## Calculated elastic constant C11, elastic constant C33 and volume per atom: crystals of space group P3m1 that contain sulfur

The table below lists the elastic constant C11, elastic constant C33 and volume per atom of 17 crystals of space group P3m1 that contain sulfur, calculated with Stillinger-Weber in LAMMPS 22 Jul 2025.

```json
[
  {"crystal": "Zn6Se5S", "C11 (GPa)": 106, "C33 (GPa)": 118, "volume per atom (Å³)": 22.299},
  {"crystal": "Cd6Se5S", "C11 (GPa)": 100, "C33 (GPa)": 105, "volume per atom (Å³)": 27.191},
  {"crystal": "Hg3Te2S", "C11 (GPa)": 72, "C33 (GPa)": 76, "volume per atom (Å³)": 30.518},
  {"crystal": "Cd3TeS2", "C11 (GPa)": 93, "C33 (GPa)": 103, "volume per atom (Å³)": 27.593},
  {"crystal": "Zn5CdSe3S3", "C11 (GPa)": 118, "C33 (GPa)": 135, "volume per atom (Å³)": 22.184},
  {"crystal": "Cd3Hg3TeS5", "C11 (GPa)": 101, "C33 (GPa)": 104, "volume per atom (Å³)": 26.309},
  {"crystal": "Hg6Te3Se2S", "C11 (GPa)": 71, "C33 (GPa)": 76, "volume per atom (Å³)": 30.217},
  {"crystal": "ZnCdHg2Te2S2", "C11 (GPa)": 82, "C33 (GPa)": 93, "volume per atom (Å³)": 27.817},
  {"crystal": "Zn6Te2SeS3", "C11 (GPa)": 176, "C33 (GPa)": 125, "volume per atom (Å³)": 23.287},
  {"crystal": "ZnCd5SeS5", "C11 (GPa)": 120, "C33 (GPa)": 124, "volume per atom (Å³)": 24.406},
  {"crystal": "Cd4HgS5", "C11 (GPa)": 115, "C33 (GPa)": 120, "volume per atom (Å³)": 24.895},
  {"crystal": "Zn5CdSe2S4", "C11 (GPa)": 125, "C33 (GPa)": 138, "volume per atom (Å³)": 21.606},
  {"crystal": "CdHg4S5", "C11 (GPa)": 105, "C33 (GPa)": 111, "volume per atom (Å³)": 25.074},
  {"crystal": "Zn6Te3Se2S", "C11 (GPa)": 148, "C33 (GPa)": 117, "volume per atom (Å³)": 25.157},
  {"crystal": "Zn3Cd5SeS7", "C11 (GPa)": 128, "C33 (GPa)": 131, "volume per atom (Å³)": 23.132},
  {"crystal": "Cd2SeS", "C11 (GPa)": 107, "C33 (GPa)": 112, "volume per atom (Å³)": 26.230},
  {"crystal": "Hg6Se5S", "C11 (GPa)": 82, "C33 (GPa)": 86, "volume per atom (Å³)": 27.603}
]
```

Look at the series Zn6Se5S 118 GPa, Cd6Se5S 105 GPa, Hg6Se5S 86 GPa. One element goes down its group from left to right, and the elastic constant C33 decreases every time. On the whole, the volume per atom falls as the elastic constant C33 rises: where the elastic constant C33 is higher, the volume per atom is mostly smaller. One exception is Zn6Te2SeS3, whose elastic constant C33 of 125 GPa is higher than the 118 GPa of Zn6Se5S, whilst its volume per atom, 23.287 Å³, is larger than 22.299 Å³.